The table lists the calculated substitution energy and density of states near the Fermi level of 10 point defects in crystals that contain molybdenum, obtained with PBE+D3(BJ) in VASP.

| crystal | crystal structure | defect | substitution energy (eV) | DOS within 0.4 eV of the Fermi level (states/eV per atom) |
|---|---|---|---|---|
| VMo3S8 | Pmm2 | Re-doped, cell of 24 atoms | 1.18 | 0.28 |
| WMoTe4 | P2_1/m | Se-doped, cell of 24 atoms | −0.58 | 0.33 |
| NbWMo2S8 | P3m1 | Bi-doped, cell of 36 atoms | 5.33 | 0.28 |
| W3MoTe8 | Pm | I-doped, cell of 24 atoms | −0.12 | 0.30 |
| NbMoSeS3 | P3m1 | As-doped, cell of 24 atoms | 1.51 | 0.41 |
| NbW2MoSe8 | Pmm2 | Ga-doped, cell of 24 atoms | 2.88 | 0.33 |
| TaWMo2Se8 | P3m1 | Bi-doped, cell of 36 atoms | 1.85 | 0.19 |
| TiMoTe2S2 | P-6m2 | Sb-doped, cell of 24 atoms | 0.88 | 0.61 |
| TaMoS4 | P-6m2 | As-doped, cell of 24 atoms | 2.37 | 0.37 |
| ReMoSn2S8 | Pmm2 | Zr-doped, cell of 24 atoms | −4.03 | 0.30 |

In the table, the highest substitution energy belongs to Bi-doped NbWMo2S8 (5.33 eV) and the lowest substitution energy to Zr-doped ReMoSn2S8 (−4.03 eV). The data show no clear connection between the substitution energy and the density of states near the Fermi level. Crystals that contain niobium (3 in the table) average 3.24 eV in substitution energy, the others 0.22 eV.

Defect energies are for neutral defects, with atoms exchanged with the pure elements.